**Comparison of crystals of space group Pm that contain boron by band gaps**

For 11 crystals of space group Pm that contain boron, the table gives the band gaps. These are calculated values, obtained with r2SCAN in GPAW 26.7.0. The crystal structures were relaxed beforehand with PBEsol, a different method from the one used for the values here. The mean atomic mass column is derived from the formula and is not a computed property.

| crystal | mean atomic mass (u) | band gap (eV) |
|---|---|---|
| ZrHf2BCN | 81 | 0.0 |
| AlGaIn5BP8 | 58 | 0.7 |
| FeCo2PtB4 | 52 | 0.0 |
| GaIn2BN4 | 46 | 1.1 |
| Y2GaBN4 | 39 | 2.2 |
| AlGa2BP4 | 38 | 1.0 |
| FeCo2NiB4 | 34 | 0.0 |
| Sc2GaBN4 | 28 | 2.3 |
| Al2GaBN4 | 24 | 4.3 |
| Al6GaBN8 | 22 | 4.4 |
| ScAlB2N4 | 19 | 2.4 |

By and large, the mean atomic mass and the band gap move in opposite directions here: where the mean atomic mass is higher, the band gap is usually smaller. There are exceptions, GaIn2BN4 among them. Its mean atomic mass (46 u) is higher than that of FeCo2NiB4 (34 u), while its band gap (1.1 eV) is larger than that of FeCo2NiB4 (0.0 eV). Averaged over the 7 crystals that contain nitrogen, the band gap is 2.4 eV, compared with 0.4 eV for the rest.